Using SIESTA with LDA+U, the effective electron mass and maximum atomic spin moment were calculated for 7 crystals that contain oxygen, and the table below gives the values. All calculations start from structures relaxed earlier with PBEsol. The mean atomic mass in the table is not a result of the calculations but follows from the formula.

| crystal | structure | electron mass (mₑ) | mean atomic mass (u) | max. spin moment of an atom (μB) |
|---|---|---|---|---|
| MnCO3 | R-3c | 1.375 | 23.0 | 4.6 |
| NiCO3 | R-3c | 3.089 | 23.7 | 1.7 |
| CoCO3 | R-3c | 1.893 | 23.8 | 2.6 |
| Ca3VO4 | Pm-3m | 0.916 | 29.4 | 2.7 |
| VMnCuO4 | Cmcm | 3.198 | 33.3 | 4.5 |
| MnCuO2 | P-1 | 1.020 | 37.6 | 3.7 |
| Ba3VMnO8 | R3m | 1.843 | 49.7 | 1.8 |

The effective electron mass spans from 0.916 mₑ for Ca3VO4 up to 3.198 mₑ for VMnCuO4. Here, effective electron mass and maximum atomic spin moment vary without any clear connection between them.